Listed below are 14 crystals of four elements with their net spin moment per atom and volume per atom. The values were calculated in SIESTA at the vdW-DF level. The mean atomic mass was obtained from the formula of each crystal, not from the calculations.

| crystal | structure | net moment per atom (μB) | mean atomic mass (u) | volume per atom (Å³) |
|---|---|---|---|---|
| Li2VMn3O8 | C2/m | 0.416 | 25.54 | 10.58 |
| Li2NbMn3O8 | C2/m | 0.282 | 28.54 | 11.47 |
| Li2Mn3SbO8 | C2/m | 0.283 | 30.60 | 11.70 |
| Li2TaMn3O8 | C2/m | 0.284 | 34.83 | 11.49 |
| Sr2TiRuO6 | I4/m | 0.200 | 42.02 | 12.71 |
| NbCrCN | R3m | 0.489 | 42.73 | 10.46 |
| Sr2ZrRuO6 | I4/m | 0.200 | 46.35 | 13.74 |
| Sr2NbRuO6 | I4/m | 0.100 | 46.52 | 13.28 |
| LuGaFeO4 | R3m | 0.578 | 52.08 | 13.03 |
| Ti2BiSbO6 | Cm | 0.140 | 52.25 | 14.31 |
| ZrHf2VO8 | Cmmm | 0.083 | 52.26 | 12.46 |
| Mn2BiSbO6 | Cm | 0.800 | 53.66 | 13.44 |
| Fe2BiSbO6 | Cm | 0.988 | 53.84 | 14.61 |
| Sr2HfRuO6 | I4/m | 0.200 | 55.08 | 13.60 |

Where the volume per atom was larger, the mean atomic mass was usually higher too. The tendency did not hold for Sr2ZrRuO6 and ZrHf2VO8. Sr2ZrRuO6 had a volume per atom of 13.74 Å³ and a mean atomic mass of 46.35 u, while ZrHf2VO8 had 12.46 Å³ and 52.26 u, so the larger volume per atom came with the lower mean atomic mass. Another exception concerned Li2Mn3SbO8 and NbCrCN. Although Li2Mn3SbO8 had the larger volume per atom, at 11.70 Å³ against 10.46 Å³, its mean atomic mass was lower, at 30.60 u against 42.73 u for NbCrCN. Similar volumes per atom did not mean similar mean atomic masses. Li2VMn3O8 and NbCrCN had volumes per atom of 10.58 Å³ and 10.46 Å³ but mean atomic masses of 25.54 u and 42.73 u.